Surface energy, work function and density of states near the Fermi level of films that contain zinc

The table lists surface energy, work function and density of states near the Fermi level for 18 films that contain zinc. All values were calculated with PBEsol in GPAW.

```
crystal          crystal structure    film  surface energy (J/m²)  work function (eV)  DOS within 0.2 eV of the Fermi level (states/eV per atom)
V2ZnAl(110)                 P4/mmm   9.1 Å                  2.061                4.19                                                       0.80
VZn3(111)               Cu3Au type   6.5 Å                  2.011                4.37                                                       1.44
ZrHfZn(110)                   I4mm   4.5 Å                  1.861                4.24                                                       1.54
Ti2ZnSi(110)                  Pmmm   8.9 Å                  1.835                4.58                                                       1.02
Zr2ZnAl2Ni(010)               C2/m   3.8 Å                  1.826                4.13                                                       0.98
Zr2ZnPd(110)                P4/mmm   4.8 Å                  1.803                4.41                                                       1.52
Zn2Cu5(001)                   C2/m   5.8 Å                  1.728                4.47                                                       0.27
ZnGaNi2(110)                P4/mmm   8.1 Å                  1.517                4.83                                                       0.54
ZnSnN2(11-20)                P-6m2   7.3 Å                  1.046                4.51                                                       0.25
ZnCu2Hg(110)                  Pmmm   4.3 Å                  1.011                4.49                                                       0.44
ZnAl2(10-10)             CdI2 type   7.3 Å                  1.000                4.16                                                       0.43
Zn2AgAu(110)               Heusler   4.4 Å                  0.978                4.53                                                       0.54
SrZnGaPt(11-20)                R3m   6.5 Å                  0.946                2.92                                                       0.39
BaZnGaPt(11-20)                R3m   8.8 Å                  0.833                3.13                                                       0.67
CaZnAg(001)                   C2/m  10.6 Å                  0.712                2.99                                                       0.59
LiZn(110)                CsCl type  17.2 Å                  0.626                3.41                                                       0.34
Na6ZnSn2(010)                 C2/m   8.1 Å                  0.438                3.18                                                       0.38
ZnCuO2(110)                   Pmma   3.9 Å                  0.424                5.19                                                       1.17
```

Here the surface energy says little about the work function. No clear trend is seen. Of the crystals in the table, 3 contain copper. Mean work function of this group: 4.72 eV. Mean work function of the others: 3.97 eV.